Calculations with HSE06 in VASP give the refractive index at 589 nm and volume per atom of 12 crystals of three elements, collected in the table. Mean atomic masses follow from the composition and are not outputs of the calculations.

| crystal | structure | refractive index at 589 nm | volume per atom (Å³) | mean atomic mass (u) |
|---|---|---|---|---|
| ScCuS2 | I-42d | 2.631 | 21.27 | 43 |
| PbTiO3 | P4mm | 2.295 | 13.50 | 61 |
| AgNbO3 | P4mm | 2.293 | 12.48 | 50 |
| LiVO3 | R-3 | 2.287 | 9.69 | 21 |
| KTaO3 | cubic perovskite | 2.125 | 12.69 | 54 |
| AlCuO2 | P6_3/mmc | 2.073 | 9.97 | 31 |
| SiGe6O8 | F-43m | 2.036 | 16.16 | 39 |
| Li3NbO4 | I-43m | 1.947 | 9.21 | 22 |
| Mg4SeO3 | Pm-3m | 1.921 | 12.47 | 28 |
| Sc2Ge2O7 | C2/m | 1.781 | 12.49 | 32 |
| NbTlF8 | Amm2 | 1.603 | 13.97 | 45 |
| TaTlF8 | Amm2 | 1.584 | 13.97 | 54 |

With 2.631, ScCuS2 shows the highest refractive index at 589 nm. TaTlF8 shows the lowest, with 1.584. No consistent trend connects the mean atomic mass with the refractive index at 589 nm here.